The table contains 7 crystals that contain palladium. For each crystal it shows the bulk modulus, shear modulus and volume per atom, calculated with MACE-MPA-0 in MACE 0.3.16.

| crystal | structure | bulk modulus (GPa) | shear modulus (GPa) | volume per atom (Å³) |
|---|---|---|---|---|
| FeCo2Ni3Pd2 | Pm | 183.5 | 88 | 12.420 |
| Ni2Pd | CdI2 type | 188.5 | 79 | 12.631 |
| CoPdSi2 | Pmc2_1 | 159.4 | 71 | 13.125 |
| Ni2Pd2PtRuSi3 | Amm2 | 181.6 | 66 | 13.164 |
| Zr3TiPd4Sn4 | P-43m | 111.6 | 45 | 21.281 |
| PdPtGe2 | P2_1/c | 128.2 | 43 | 16.635 |
| In8AuPd | C222 | 42.5 | 7 | 25.066 |

Of all crystals in the table, In8AuPd has the largest volume per atom and FeCo2Ni3Pd2 the smallest. The volume per atom and the shear modulus tend to move in opposite directions: a larger volume per atom usually goes with a lower shear modulus. Zr3TiPd4Sn4 and PdPtGe2 do not follow this tendency. Zr3TiPd4Sn4 has the larger volume per atom (21.281 Å³ against 16.635 Å³), but its shear modulus is higher (45 GPa against 43 GPa). Averaged over the 3 crystals that contain nickel, the volume per atom is 12.738 Å³. Averaged over the rest, it is 19.027 Å³.